**Young's modulus and transverse speed of sound of crystals of space group Pmm2**

This table collects calculated Young's modulus and transverse speed of sound for 13 crystals of space group Pmm2, obtained with MACE-MPA-0 in MACE 0.3.16.

| crystal | Young's modulus (GPa) | transverse speed of sound (km/s) |
|---|---|---|
| RbCd3HgAs3 | 22 | 1.16 |
| Si2Ge3Pb2C | 24 | 1.16 |
| In3Cu3Sb2 | 34 | 1.32 |
| SiGe2Pb | 52 | 1.81 |
| Zn4TeSeS2 | 62 | 2.24 |
| GaIn5N6 | 136 | 2.81 |
| Al8Co3NiCu3Pt | 160 | 2.94 |
| KLaZr2O6 | 160 | 3.47 |
| ScTaAlGa | 162 | 2.86 |
| AlCuRh2 | 192 | 2.83 |
| Nb3Co3Ru5Mo | 204 | 2.71 |
| ZrHf2VN4 | 309 | 3.42 |
| Ta3Co5Rh2Ru2 | 318 | 3.09 |

Most crystals with a higher Young's modulus also show a higher transverse speed of sound. Compared with Al8Co3NiCu3Pt, Nb3Co3Ru5Mo goes against the tendency. Its Young's modulus is higher (204 GPa against 160 GPa), but its transverse speed of sound is lower (2.71 km/s against 2.94 km/s).